# Computed values of band gap and effective electron mass for sheets that contain sulfur

The following table gives 12 sheets that contain sulfur together with their band gap and effective electron mass, as obtained from LDA calculations run in GPAW 26.7.0. Before these calculations, the structures had been relaxed with another method, PBE+D3(BJ).

```
crystal             form  band gap (eV)  electron mass (mₑ)
PtSnSe2S2       3 layers          0.511               0.873
PtSnSeS3    single layer          1.165               0.491
W2MoSe2S4   single layer          1.756               0.487
GaS             4 layers          1.585               0.473
HfS2            3 layers          0.931               0.423
HfS3        single layer          0.884               0.406
GeSn3Se4S4      2 layers          0.319               0.343
GeSn2Se4S2  single layer          0.327               0.338
Sn3Se5S         2 layers          0.649               0.305
GaInS2          4 layers          0.766               0.198
Sb2S3           3 layers          0.299               0.141
Sb4Se3S3        2 layers          0.307               0.132
```

The band gap follows the effective electron mass fairly well here. In most pairs of crystals, the one with the larger effective electron mass also has the larger band gap. Not every pair follows this pattern. Compare PtSnSe2S2 and HfS2: PtSnSe2S2 has the larger effective electron mass, 0.873 mₑ to 0.423 mₑ, and still its band gap, 0.511 eV, is smaller than the 0.931 eV of HfS2. Another exception is found with GeSn3Se4S4 and GaInS2. GeSn3Se4S4 has the larger effective electron mass of the two (0.343 mₑ against 0.198 mₑ), yet its band gap is smaller than that of GaInS2 (0.319 eV against 0.766 eV). Compare PtSnSeS3 and W2MoSe2S4. Their effective electron mass is very similar, 0.491 mₑ against 0.487 mₑ, while the band gap is 1.165 eV for PtSnSeS3 and 1.756 eV for W2MoSe2S4.